We calculated the density and mean nearest-neighbour distance of 14 crystals that contain tin with SevenNet-l3i5 in SevenNet. The table collects the results. Unlike the other columns, the mean atomic mass follows directly from the formula.

| crystal | structure | mean atomic mass (u) | density (g/cm³) | mean nearest-neighbour distance (Å) |
|---|---|---|---|---|
| Si3SnO8 | R3m | 27.6 | 2.3 | 1.639 |
| SrSnB2O6 | R-3 | 32.4 | 4.4 | 1.574 |
| Ge2SnO6 | C222 | 40.0 | 3.6 | 1.770 |
| TiNbSn2O6 | P4/mmm | 47.4 | 6.0 | 2.149 |
| Ba3Ti2SnO9 | P4/mmm | 51.4 | 6.3 | 2.187 |
| La2ZnSnO6 | R-3 | 55.8 | 6.9 | 2.144 |
| MgCd3Sn2O6 | P3m1 | 57.9 | 5.6 | 2.190 |
| Ba3RuSn2O9 | P-3m1 | 59.6 | 6.9 | 2.232 |
| HfSnO4 | C2/m | 60.2 | 7.0 | 2.064 |
| SrSn2PbO6 | P4/mmm | 62.8 | 7.5 | 2.227 |
| LaSn2PbO6 | R32 | 68.0 | 7.7 | 2.214 |
| SiSn | Pmma | 73.4 | 4.5 | 2.510 |
| InNi3Sn2 | P6/mmm | 88.1 | 8.3 | 2.634 |
| Ni2AuSn | Heusler | 108.3 | 12.1 | 2.683 |

As a tendency, a larger mean nearest-neighbour distance is found together with a higher mean atomic mass. Against this tendency, HfSnO4 has a higher mean atomic mass than Ba3Ti2SnO9 (60.2 u and 51.4 u) and still a smaller mean nearest-neighbour distance (2.064 Å and 2.187 Å).